**Crystals that contain carbon: transverse speed of sound, longitudinal speed of sound, elastic constant C11 and elastic constant C44**

Using MACE with MACE-MPA-0, the transverse speed of sound, longitudinal speed of sound, elastic constant C11 and elastic constant C44 were calculated for 19 crystals that contain carbon. The table shows the results.

```
crystal	transverse speed of sound (km/s)	longitudinal speed of sound (km/s)	C11 (GPa)	C44 (GPa)
Y3C2I (P-3m1)	2.79	4.99	172.27	28
ZrSnC2 (P-4m2)	1.99	4.71	175.12	31
Si6SnC (P-42m)	2.81	5.73	106.89	32
TiCO4 (F-43m)	3.52	8.90	152.61	35
HfTiC (R3m)	2.65	5.03	296.29	37
Ti2NbSiC4 (P3m1)	3.46	7.20	240.81	46
Ti7TaC4 (R3m)	3.19	6.29	267.85	52
TiNbAsC (P4/mmm)	3.73	6.90	315.38	65
Ti3SnC (Pm-3m)	3.39	6.13	235.72	67
TiC (zinc blende)	3.92	8.58	261.80	70
LaYCO (R3m)	3.34	5.99	222.11	70
Nb3CN2 (P-6m2)	3.91	7.94	528.93	82
TiAlCN (R3m)	5.07	9.22	427.91	86
Ti2AsC (R-3m)	3.76	6.91	289.27	94
ZrHfCN (P3m1)	3.69	6.52	466.58	100
TiVCN (P4mm)	5.45	9.37	523.39	137
ZrWC2 (P-6m2)	3.56	6.64	496.68	154
Zr2CN (P4/mmm)	5.11	8.49	496.28	163
Hf2Nb3C5 (R-3m)	4.37	7.54	537.59	206
```

For the transverse speed of sound, the extremes are TiVCN at 5.45 km/s and ZrSnC2 at 1.99 km/s. On the whole, the transverse speed of sound is higher where the longitudinal speed of sound is higher. Compare TiCO4 with Ti2AsC. The longitudinal speed of sound of TiCO4 is higher (8.90 km/s against 6.91 km/s), while its transverse speed of sound is lower (3.52 km/s against 3.76 km/s). The 5 crystals that contain nitrogen have a mean transverse speed of sound of 4.65 km/s. For the others, the mean is 3.32 km/s.